**Calculated maximum shift of a host atom and outward shift of the neighbours of point defects in crystals that contain tungsten**

The table lists 19 point defects in crystals that contain tungsten with their maximum shift of a host atom and outward shift of the neighbours, calculated with EAM in LAMMPS.

```
crystal,crystal structure,defect,max. shift of a host atom (Å),mean outward shift of neighbours (Å)
Co3W,P6_3/mmc,"Co-on-W antisite, cell of 24 atoms",0.54,-0.04
AgW3,P2/m,"W vacancy (site 2 of 2), cell of 23 atoms",0.20,-0.01
TiW2,Cmmm,"W vacancy (site 3 of 3), cell of 35 atoms",0.15,-0.10
TiW,Cmmm,"Ti vacancy, cell of 31 atoms",0.13,-0.09
CuW,P4/mmm,"Cu-on-W antisite, −3% biaxial strain in the (001) plane, cell of 32 atoms",0.13,-0.04
Ta3WMo3,R3m,"Ta vacancy (site 3 of 3), cell of 27 atoms",0.10,-0.01
W4Mo3,I4/mmm,"W vacancy (next to 8 Mo), cell of 34 atoms",0.09,-0.06
TaW2,Fmmm,"W vacancy, −1.2% biaxial strain in the (001) plane, cell of 35 atoms",0.08,-0.01
TaW5Mo2,Pm,"W vacancy (next to 2 Mo, 2 Ta and 4 W), cell of 31 atoms",0.08,-0.06
Ta3WMo2,Amm2,"Ta vacancy (next to 2 Mo, 4 Ta and 2 W), cell of 35 atoms",0.08,-0.06
W6Mo,C2/m,"W vacancy (next to 1 Mo and 7 W), cell of 27 atoms",0.07,-0.05
Ta4WMo5,P4/mmm,"Ta vacancy (site 2 of 2), cell of 39 atoms",0.05,-0.04
ReW3,Pm-3n,"Re-on-W antisite, cell of 32 atoms",0.04,-0.01
TiW7,P2/m,"Ti-on-W antisite (site 2 of 4), cell of 32 atoms",0.04,0.00
Ta3W4,R3,"W-on-Ta antisite, cell of 35 atoms",0.03,-0.01
ZrW2,cubic Laves,"Zr vacancy, cell of 23 atoms",0.01,0.01
W3Mo5,C2/m,"Mo-on-W antisite (next to 4 Mo and 4 W), cell of 32 atoms",0.01,0.00
WMo7,Im-3m,"Mo-on-W antisite, cell of 32 atoms",0.01,0.00
WMo3,R-3m,"Mo-on-W antisite, cell of 32 atoms",0.01,0.00
```

As a rule, the outward shift of the neighbours falls as the maximum shift of a host atom rises in this table. An exception is the W vacancy in AgW3: its maximum shift of a host atom is larger than that of the W vacancy in TaW5Mo2 (0.20 Å against 0.08 Å), yet its outward shift of the neighbours is larger (-0.01 Å against -0.06 Å).